Computed volume per atom and density for a set of crystals that contain antimony

For 10 crystals that contain antimony, the volume per atom and density were determined by calculation. The method was SevenNet-l3i5 and the code was SevenNet. The mean atomic mass listed in the table is obtained from the composition alone and not from the calculations.

```
crystal,structure,volume per atom (Å³),density (g/cm³),mean atomic mass (u)
Li3Zn2SbO6,C2/m,10.06,5.08,31
CaPbSb4O12,P-31m,14.59,5.86,51
BiSbO4,Cmmm,14.60,7.48,66
MnCoSb,half-Heusler,16.47,7.92,79
MnSb,NiAs type,20.37,7.20,88
YGeSbS4,I-4m2,23.39,4.17,59
ScSb,rock salt,25.58,5.41,83
Pb4Sb2O,I4/mmm,29.33,8.80,155
AlGa2Sb3,Imm2,29.77,4.94,89
In4Sb3As,P3m1,34.75,5.37,112
```

Values of the volume per atom range from 10.06 Å³ for Li3Zn2SbO6 to 34.75 Å³ for In4Sb3As. In broad terms, the volume per atom tends to be larger where the mean atomic mass is higher. One exception is MnCoSb relative to YGeSbS4. The mean atomic mass is 79 u for MnCoSb and 59 u for YGeSbS4, but the volume per atom of MnCoSb, 16.47 Å³, is smaller than the 23.39 Å³ of YGeSbS4. Among the 4 crystals that contain oxygen, the mean volume per atom is 17.14 Å³. The remaining crystals have a mean of 25.05 Å³.

Whether all of these crystals can actually be prepared is not addressed by calculations of this type, and several exist only in theory.